# Computed elastic constant C33 and elastic constant C11 of elemental crystals

We consider 13 elemental crystals. Their elastic constant C33 and elastic constant C11 were computed in SevenNet at the SevenNet-l3i5 level and are listed below.

```
crystal  structure  C33 (GPa)  C11 (GPa)
Na          I4/mmm       5.90       6.65
Ca          I4/mmm      19.76      18.10
Te          P3_121      44.30      29.16
Sn          I4/mmm      61.39      44.47
Y              hcp      63.15      55.60
Sc             hcp     103.77      94.70
Au          I4/mmm     217.94     111.48
Al             hcp      79.67     116.10
Ti             hcp     143.37     134.63
Cu        P6_3/mmc     246.03     215.99
Be             hcp     210.52     227.19
Pd             hcp     256.61     242.89
Tc             hcp     397.73     360.74
```

On the whole, the elastic constant C11 is higher where the elastic constant C33 is higher. This is a tendency, not a law. Au is an exception. Its elastic constant C33 is higher than that of Ti (217.94 GPa against 143.37 GPa). Yet its elastic constant C11, 111.48 GPa, is lower than that of Ti, 134.63 GPa. The elastic constant C11 reaches its maximum for Tc and its minimum for Na. The two values are 360.74 GPa and 6.65 GPa.